Calculated formation energy and degree of spin polarisation near the Fermi level of crystals of two elements

Here we collect the formation energy and degree of spin polarisation near the Fermi level of 11 crystals of two elements. The values come from calculations with r2SCAN, run in GPAW.

| crystal | structure | formation energy (eV/atom) | degree of spin polarisation (%) |
|---|---|---|---|
| VAg3 | Cu3Au type | 0.2500 | 27 |
| AlCo | P2_13 | −0.3341 | 41 |
| CdCo | P6/mmm | 0.2563 | 52 |
| Fe3C | R-3c | 0.1479 | 54 |
| FeCo3 | Cu3Au type | −0.0347 | 58 |
| NiPd3 | C2/c | 0.0058 | 59 |
| NiAu | R-3m | 0.2200 | 63 |
| NiAg | WC type | 0.3542 | 63 |
| LaFe5 | P6/mmm | 0.1138 | 66 |
| Co3C | R-3c | 0.2201 | 70 |
| GaFe | CsCl type | 0.1027 | 74 |

In this table, the degree of spin polarisation near the Fermi level of GaFe is the highest, at 74 %. That of VAg3 is the lowest, at 27 %. In this set, the degree of spin polarisation near the Fermi level does not follow the formation energy in any clear way.